For 10 point defects in crystals that contain germanium the outward shift of the neighbours, density of states near the Fermi level and maximum shift of a host atom were computed with PBEsol, using the unnamed plane-wave code, and the results are listed below.

```
crystal   crystal structure                                                defect  mean outward shift of neighbours (Å)  DOS within 0.4 eV of the Fermi level (states/eV per atom)  max. shift of a host atom (Å)
SiGe2Sn              Pmn2_1                   Ge-on-Si antisite, cell of 32 atoms                                 0.045                                                      0.058                           0.05
Si3Ge4C                 R3m                    Si-on-C antisite, cell of 32 atoms                                 0.272                                                      0.123                           0.29
Si2Ge9C                P3m1            Ge vacancy (site 7 of 9), cell of 47 atoms                                -0.050                                                      0.140                           0.57
SiGe2C                 P3m1  Ge vacancy (next to 3 Ge and 1 Si), cell of 31 atoms                                -0.451                                                      0.158                           0.49
SiGe2Pb                P3m1                          Si vacancy, cell of 35 atoms                                -0.423                                                      0.219                           0.46
Ge11Sn5                Pmm2            Sn vacancy (site 1 of 3), cell of 31 atoms                                -0.496                                                      0.228                           0.59
Ge3Sn                  Fmm2                          Sn vacancy, cell of 31 atoms                                -0.358                                                      0.258                           0.55
ZrPtGe2              Pmn2_1     Pt-on-Ge antisite (9-fold site), cell of 32 atoms                                -0.024                                                      0.391                           0.26
Ti2Si3Ge               C222            Ti vacancy (site 3 of 3), cell of 23 atoms                                -0.052                                                      0.453                           0.14
Ti5Ge3O            P6_3/mcm                           O vacancy, cell of 35 atoms                                 0.039                                                      0.593                           0.08
```

The density of states near the Fermi level is highest for the O vacancy in Ti5Ge3O, with 0.593 states/eV per atom, and lowest for the Ge-on-Si antisite in SiGe2Sn, with 0.058 states/eV per atom. In this table there is no clear relation between the outward shift of the neighbours and the density of states near the Fermi level.